The table lists the volume per atom, formation energy and density of 8 crystals that contain aluminium, calculated with rev-vdW-DF2 in CP2K. Unlike the other columns, the mean atomic mass is determined by the composition alone and does not come from the calculations. Calculations like these leave open whether all of the crystals can be made, and some of them exist only on paper.

\begin{tabular}{lrrrr}
\hline
crystal & volume per atom (Å³) & formation energy (eV/atom) & mean atomic mass (u) & density (g/cm³) \\
\hline
AlIn4N5 (R3m) & 15.027 & -0.255 & 56 & 6.1 \\
AlGaInN3 (P2\_1) & 12.606 & -0.741 & 42 & 5.6 \\
AlGaW2S8 (Cm) & 18.706 & -0.749 & 60 & 5.3 \\
AlInTe2 (P-6m2) & 34.469 & -0.357 & 99 & 4.8 \\
YAl8Cu4 (I4/mmm) & 15.394 & -0.311 & 43 & 4.6 \\
ScAl4InN6 (Cm) & 11.921 & -1.392 & 29 & 4.1 \\
AlB3N4 (P-43m) & 7.056 & -1.152 & 14 & 3.4 \\
AlBN2 (P-6m2) & 12.422 & -0.581 & 16 & 2.2 \\
\hline
\end{tabular}

At the upper end of the range of volume per atom lies AlInTe2 with 34.469 Å³. At the lower end lies AlB3N4 with 7.056 Å³. Crystals with a larger volume per atom tend to have a higher mean atomic mass as well. One deviation is found for YAl8Cu4 and AlIn4N5. The volume per atom is 15.394 Å³ for YAl8Cu4 and 15.027 Å³ for AlIn4N5, while the mean atomic mass is 43 u and 56 u, so the mean atomic mass of YAl8Cu4 is lower despite its larger volume per atom. The average volume per atom differs between the 5 crystals that contain nitrogen (11.806 Å³) and the rest of the table (22.856 Å³).